Each row is one of 13 point defects in crystals that contain silicon, with its calculated distance to the site's neighbours, maximum gap near the Fermi level and change in volume per atom. The method was GFN1-xTB, and the program was tblite.

```
crystal   crystal structure                                                                defect  mean distance to neighbours (Å)  max. gap near the Fermi level (eV)  change in volume (%)
Si7SnC8               F-43m                                                              3.12% As                           2.2669                                 1.7                   1.9
SiN2                   Pa-3                                            Ge-doped, cell of 24 atoms                           2.0511                                 3.5                   1.8
Si4GeC5                P3m1                                            Sb-doped, cell of 40 atoms                           2.2163                                 1.3                   1.4
Si5Ge3                   Cm                                            Bi-doped, cell of 32 atoms                           2.6869                                 0.2                   1.3
SiC                  P6_3mc   B-doped, −1.6% biaxial strain in the (0001) plane, cell of 32 atoms                           1.9750                                 1.4                   0.9
Si3Ge                   R3m  Sb-doped, +1.5% biaxial strain in the (0001) plane, cell of 28 atoms                           2.6273                                 0.2                   0.6
Si4SnC5                 R3m                                            Ge-doped, cell of 30 atoms                           2.0050                                 1.9                   0.6
Si3SnC4                P3m1                                            Ge-doped, cell of 32 atoms                           1.9955                                 2.1                   0.6
SiGe4                  R-3m                                            As-doped, cell of 30 atoms                           2.5529                                 0.2                  −0.1
Si5SnC6                P31m                                             N-doped, cell of 36 atoms                           1.9427                                 2.7                  −0.3
Si3Ge6Sn                 Cm                                             P-doped, cell of 30 atoms                           2.4299                                 0.2                  −0.8
SiGe                     Cm                                             P-doped, cell of 36 atoms                           2.4679                                 0.3                  −0.9
Si4Ge5Sn                 Cm                                             C-doped, cell of 30 atoms                           2.0730                                 0.3                  −5.0
```

At the top for distance to the site's neighbours stands Bi-doped Si5Ge3, with 2.6869 Å. At the bottom stands N-doped Si5SnC6, with 1.9427 Å. Maximum gap near the Fermi level and distance to the site's neighbours run in opposite directions, as a rule. A larger maximum gap near the Fermi level mostly comes with a smaller distance to the site's neighbours.

Exceptions exist. Take Ge-doped SiN2: its maximum gap near the Fermi level, 3.5 eV, is larger than that of B-doped SiC, 1.4 eV. Yet its distance to the site's neighbours, 2.0511 Å, is larger than that of B-doped SiC, 1.9750 Å. Split the table. The 7 crystals that contain germanium average 2.4363 Å in distance to the site's neighbours, the remaining ones 2.0394 Å.